For 12 crystals of space group R3m, the volume per atom and formation energy were calculated with AM05 using VASP 6.6.1, and the results are collected in the table below. Unlike the other columns, the mean atomic mass requires no calculation, as it is fixed by the formula.

```
crystal,volume per atom (Å³),mean atomic mass (u),formation energy (eV/atom)
Ti3VWC5,9.681,44,-0.6427
TaVMoC2,11.201,70,-0.4181
TaNbMoC2,12.169,79,-0.4504
VCu3SeS3,19.605,52,-0.5523
InAgSeS,20.499,83,-0.3008
VCu3Se3S,20.741,64,-0.4989
Al3GaAs2P2,21.657,45,-0.4354
CuAgCl2,21.835,61,-0.3243
GaTlSeS,22.392,96,-0.4170
Al4CdAs4S,23.311,55,-0.4487
Al3GaSb2As2,26.150,68,-0.1871
GeTe,26.354,100,-0.0939
```

In terms of formation energy, the extremes are GeTe (-0.0939 eV/atom) and Ti3VWC5 (-0.6427 eV/atom). The volume per atom and the formation energy broadly move together: crystals with a larger volume per atom mostly show a higher formation energy. The tendency does not hold for Al4CdAs4S and InAgSeS. The volume per atom is 23.311 Å³ for Al4CdAs4S and 20.499 Å³ for InAgSeS, while the formation energy is -0.4487 eV/atom and -0.3008 eV/atom respectively, so the formation energy of Al4CdAs4S is lower. The comparison of VCu3Se3S with TaVMoC2 also runs counter to the trend. With 20.741 Å³, VCu3Se3S has the larger volume per atom (the value for TaVMoC2 is 11.201 Å³), but its formation energy of -0.4989 eV/atom is lower than the -0.4181 eV/atom obtained for TaVMoC2.